Calculations with PBE in VASP 6.6.1 provided the lattice parameter a and band gap of 6 crystals of space group Aem2 that contain tellurium, which are presented in the following table. The mean atomic mass given in the table is not a calculated quantity. It follows directly from the chemical formula.

| crystal | a (Å) | band gap (eV) | mean atomic mass (u) |
|---|---|---|---|
| GaInAg2Te4 | 9.117 | 0.00 | 113.8 |
| MgZnCdHgTe4 | 9.179 | 0.61 | 114.1 |
| In2CdTe2Se2 | 8.698 | 0.65 | 107.9 |
| Mg2ZnHgTe3Se | 9.000 | 0.85 | 97.0 |
| MgZnCd2Te4 | 9.166 | 1.07 | 103.1 |
| Zn4TeSe2S | 8.182 | 1.11 | 72.4 |

Crystals with a higher mean atomic mass tend to have a larger lattice parameter a as well, although the trend is not without exceptions. One departure from the trend concerns GaInAg2Te4 and MgZnCd2Te4. With 113.8 u against 103.1 u, GaInAg2Te4 has the higher mean atomic mass, but its lattice parameter a (9.117 Å) is smaller than that of MgZnCd2Te4 (9.166 Å).

Band gaps calculated with PBE are usually smaller than measured ones. Calculations of this kind do not establish whether all of these crystals can be made, and some of them exist only on paper.